So what's in the table: 10 crystals of space group C2/m, with density and mean nearest-neighbour distance for each, worked out using PBEsol in VASP.

```
crystal      density (g/cm³)  mean nearest-neighbour distance (Å)
Ca2Mg4Te3S3            3.850                                 2.70
HgSn2C3N6              4.766                                 1.48
LaScO3                 4.824                                 2.10
TiNb2VO8               5.232                                 1.98
KSrFe4As4              6.003                                 2.48
Ag2Sb8O21              7.002                                 2.02
ThHf2O6                8.868                                 2.05
ZrHfNb4N6              9.217                                 2.18
Ta3WO8                10.266                                 2.00
HfTa3C4               14.225                                 2.23
```

Between mean nearest-neighbour distance and density there's no clear relation in this table. The range of density runs from 3.850 g/cm³ for Ca2Mg4Te3S3 up to 14.225 g/cm³ for HfTa3C4.